Table: maximum zone-centre phonon frequency without LO shift, Debye temperature, elastic constant C33 and elastic constant C12, crystals that contain vanadium

Below are 9 crystals that contain vanadium with their maximum zone-centre phonon frequency without LO shift, Debye temperature, elastic constant C33 and elastic constant C12. All values were calculated in MACE at the MACE-MPA-0 level.

```
crystal    structure  max. phonon at Γ, no LO shift (cm⁻¹)  elastic Debye temperature (K)  C33 (GPa)  C12 (GPa)
NbV4N5          R-3m                                   460                          612.9        381     205.57
VCr2WN4         P3m1                                   551                          574.4        468     192.68
Nb2V2MoC5       R-3m                                   629                          732.6        456     192.62
Nb2VCN2        P-6m2                                   549                          575.9        527     190.95
V13Ni3        P4/mmm                                   269                          414.4        261     162.87
V3FeSi4           R3                                   423                          455.9        181     125.00
VSi2B            R3m                                   512                          450.3        221     117.11
VBeAg2Se4        I-4                                   393                          200.0         56      46.21
VMnAs2         P-3m1                                   237                          359.3        201      12.59
```

Of all entries, Nb2V2MoC5 shows the highest Debye temperature (732.6 K) and VBeAg2Se4 the lowest (200.0 K). In crystals whose elastic constant C12 is higher, the Debye temperature is mostly higher. Against the trend, NbV4N5 has a Debye temperature of 612.9 K, lower than the 732.6 K of Nb2V2MoC5, even though its elastic constant C12 of 205.57 GPa is higher than the 192.62 GPa of Nb2V2MoC5.